**Crystals of space group Fm-3m compared by net spin moments per atom**

Using PBE in CP2K 2026.2, we computed the net spin moments per atom of 9 crystals of space group Fm-3m. The table summarizes what came out. Structural relaxation was done separately, with LDA, ahead of the calculations reported here. The mean atomic mass in the table is not a calculated result. It follows directly from the formula.

| crystal | net moment per atom (μB) | mean atomic mass (u) |
|---|---|---|
| Cs2TlFeF6 | 0.500 | 64.00 |
| Mn6GaAgN2 | 0.812 | 53.52 |
| La2MnRuO6 | 0.403 | 52.98 |
| Mn6ZnGaN2 | 0.721 | 49.27 |
| La2MnCoO6 | 0.414 | 48.77 |
| La2TiMnO6 | 0.106 | 47.66 |
| La2AlFeO6 | 0.472 | 45.66 |
| Y2MnRuO6 | 0.394 | 42.98 |
| Sr2TiMnO6 | 0.300 | 37.40 |

In most rows, a larger net spin moment per atom is paired with a higher mean atomic mass. Treat this as a tendency, not a rule. La2AlFeO6 and La2MnRuO6 go against this tendency. The net spin moment per atom of La2AlFeO6 (0.472 μB) is larger than that of La2MnRuO6 (0.403 μB), yet its mean atomic mass (45.66 u) is lower than the mean atomic mass of La2MnRuO6 (52.98 u). The 6 crystals that contain oxygen have a mean net spin moment per atom of 0.348 μB. The others average 0.678 μB.